Calculated band gap and effective hole mass of crystals that contain silicon

We begin with a table of 13 crystals that contain silicon and their band gap and effective hole mass. The values come from calculations with PBE, carried out in GPAW. Before these calculations, the structures had been relaxed with another method, PBEsol. The mean atomic mass in the table is not a result of the calculations. It follows directly from the formula.

| crystal | band gap (eV) | hole mass (mₑ) | mean atomic mass (u) |
|---|---|---|---|
| Si3CO8 (C2) | 6.0 | 2.172 | 19 |
| TiSiO4 (I4_1md) | 1.6 | 1.585 | 23 |
| TiSiC2 (R3m) | 1.3 | 1.408 | 25 |
| ZnAl2SiN4 (Pm) | 2.5 | 0.960 | 25 |
| Si3GeC4 (Cm) | 2.3 | 0.659 | 26 |
| SiAs2O7 (P2_1/c) | 2.5 | 2.396 | 29 |
| Li4Cd2SiGeO8 (Pm) | 2.8 | 2.031 | 30 |
| SiS2 (C2) | 2.2 | 1.530 | 31 |
| LuY3Si6N8O6 (Cm) | 2.8 | 1.531 | 34 |
| HfSiO4 (I4_1/amd) | 5.5 | 2.399 | 45 |
| Si4GeSn (P-1) | 0.5 | 0.165 | 51 |
| Si6Ge5Sn (P31m) | 0.3 | 0.162 | 54 |
| SiPbS4 (I-4) | 0.9 | 0.649 | 61 |

- Crystals with a larger effective hole mass tend to have a larger band gap as well.
- TiSiO4 and ZnAl2SiN4 are one example that goes against this tendency. TiSiO4 has the larger effective hole mass (1.585 mₑ against 0.960 mₑ), but its band gap is smaller: 1.6 eV against 2.5 eV.
- If we take the 6 crystals that contain oxygen, their mean effective hole mass is 2.019 mₑ. For the remaining crystals it is 0.790 mₑ.

With PBE, calculated band gaps tend to come out smaller than the measured values.